# Crystals of space group P-6m2 that contain sulfur: density, lattice parameter a and formation energy

The table below lists the density, lattice parameter a and formation energy of 11 crystals of space group P-6m2 that contain sulfur. All values were calculated with rev-vdW-DF2 in CP2K.

\begin{tabular}{lrrr}
\hline
crystal & density (g/cm³) & a (Å) & formation energy (eV/atom) \\
\hline
In2SeS & 4.956 & 3.99 & -0.57 \\
ZnSnS2 & 3.719 & 3.86 & -0.56 \\
Ga2SeS & 4.395 & 3.71 & -0.67 \\
Al2SeS & 2.916 & 3.67 & -0.91 \\
TiSnS4 & 3.934 & 3.52 & -0.73 \\
NbSnS4 & 4.495 & 3.50 & -0.65 \\
TaSnS4 & 5.640 & 3.47 & -0.66 \\
ReMoTe2S2 & 7.558 & 3.42 & -0.26 \\
ZrReS4 & 5.622 & 3.40 & -0.97 \\
TaSeS & 7.758 & 3.38 & -1.05 \\
ZrWS4 & 5.574 & 3.36 & -1.20 \\
\hline
\end{tabular}

Of all crystals in the table, TaSeS has the highest density, at 7.758 g/cm³, and Al2SeS the lowest, at 2.916 g/cm³. In most pairs of crystals, the one with the larger lattice parameter a has the lower density. The lattice parameter a of In2SeS is larger than that of Al2SeS, 3.99 Å compared with 3.67 Å, and still its density is higher: 4.956 g/cm³ for In2SeS, 2.916 g/cm³ for Al2SeS. The density increases step by step in the series Al2SeS 2.916 g/cm³, Ga2SeS 4.395 g/cm³, In2SeS 4.956 g/cm³, in which one element descends through its group. Although TaSeS (3.38 Å) and ZrWS4 (3.36 Å) hardly differ in lattice parameter a, the density is 7.758 g/cm³ for the first and 5.574 g/cm³ for the second.